This page collects elastic constant C12 and Grüneisen parameter for 17 crystals of space group Pm-3m. All values come from PET-OMAD-S calculations in UPET 0.3.1.

| crystal | C12 (GPa) | Grüneisen parameter at 300 K |
|---|---|---|
| BaB6 | 27.88 | 0.38 |
| SrB6 | 3.86 | 1.00 |
| Ca3GeN | 27.49 | 1.25 |
| Ca3SbN | 24.61 | 1.35 |
| Sc3PbC | 36.16 | 1.38 |
| TaO | 137.81 | 1.60 |
| Sc3AlO | 54.51 | 1.62 |
| Zr4C3N | 86.53 | 1.63 |
| Sr3SnO | 27.18 | 1.68 |
| LuRh3B | 116.80 | 1.69 |
| Ti4CN3 | 126.71 | 1.69 |
| ScAl3N4 | 151.16 | 1.69 |
| Sc3GaO | 59.12 | 1.76 |
| MgNi3C | 99.49 | 1.76 |
| Mg3ZnO4 | 114.59 | 1.80 |
| InNi3N | 139.88 | 2.02 |
| ScTi3N4 | 91.58 | 2.15 |

The Grüneisen parameter ranges from 0.38 for BaB6 to 2.15 for ScTi3N4. Crystals with a larger Grüneisen parameter mostly have a higher elastic constant C12 as well. The tendency does not hold for Sc3GaO and TaO. With 1.76 against 1.60, Sc3GaO has the larger Grüneisen parameter, yet its elastic constant C12 (59.12 GPa) is lower than that of TaO (137.81 GPa). The 3 crystals that contain boron have a mean Grüneisen parameter of 1.02, the others one of 1.67.